Computed minimum direct gap, mean nearest-neighbour distance and electron affinity across films with (11-20) faces

Here are 10 films with (11-20) faces, with their minimum direct gap, mean nearest-neighbour distance and electron affinity as calculated with r2SCAN using VASP.

```
crystal           crystal structure    film  minimum direct gap (eV)  mean nearest-neighbour distance (Å)  electron affinity (eV)
KClO3(11-20)                    R3m  11.4 Å                    5.861                               1.7505                     0.9
GaAlN2(11-20)                  P3m1   6.3 Å                    2.664                               1.8421                     3.4
CsSbF6(11-20)                   R-3  11.3 Å                    6.251                               2.0451                     3.8
Al2GaAsP2(11-20)               P3m1   5.9 Å                    0.815                               2.3526                     5.0
AlGa4As5(11-20)                 R3m   6.0 Å                    0.800                               2.4387                     4.8
Ga2SbAs(11-20)                 P3m1   4.2 Å                    1.756                               2.4482                     3.7
ZnHgSe2(11-20)                 P3m1   6.2 Å                    1.820                               2.4618                     4.1
CdPbSeS(11-20)                  R3m   6.1 Å                    2.349                               2.5790                     3.3
MgPbSe2(11-20)                 R-3m   8.1 Å                    2.288                               2.6371                     3.2
In5Sb3As2(11-20)                R3m   6.7 Å                    0.818                               2.7336                     4.4
```

Al2GaAsP2(11-20) tops the list for electron affinity with 5.0 eV, while KClO3(11-20) comes last with 0.9 eV. As a rule, the minimum direct gap falls as the electron affinity rises in this table. The tendency has exceptions, among them CsSbF6(11-20) and MgPbSe2(11-20). Although the electron affinity of CsSbF6(11-20) is larger, at 3.8 eV against 3.2 eV, its minimum direct gap is larger: 6.251 eV against 2.288 eV. Split the table in two. The 4 crystals that contain arsenic average 4.5 eV in electron affinity, the remainder 3.1 eV.